The table below holds the density of states near the Fermi level and distance to the site's neighbours of 6 tantalum-doped crystals that contain gold. All values were calculated with r2SCAN in the unnamed plane-wave code.

```
crystal   crystal structure                      defect  DOS within 0.4 eV of the Fermi level (states/eV per atom)  mean distance to neighbours (Å)
V2AuPdS4              P-3m1  Ta-doped, cell of 32 atoms                                                       0.40                            2.412
AuSn              NiAs type  Ta-doped, cell of 32 atoms                                                       0.40                            2.743
TiAu2                I4/mmm  Ta-doped, cell of 27 atoms                                                       0.50                            2.834
Au5Sn                   R32  Ta-doped, cell of 24 atoms                                                       0.33                            2.923
Ti3Au                 Pm-3n  Ta-doped, cell of 32 atoms                                                       0.95                            2.964
NbAu2                P6/mmm  Ta-doped, cell of 27 atoms                                                       0.34                            2.981
```

No crystal in the table exceeds the distance to the site's neighbours of Ta-doped NbAu2 (2.981 Å), and none falls below that of Ta-doped V2AuPdS4 (2.412 Å). No evident pattern links the density of states near the Fermi level to the distance to the site's neighbours among these crystals.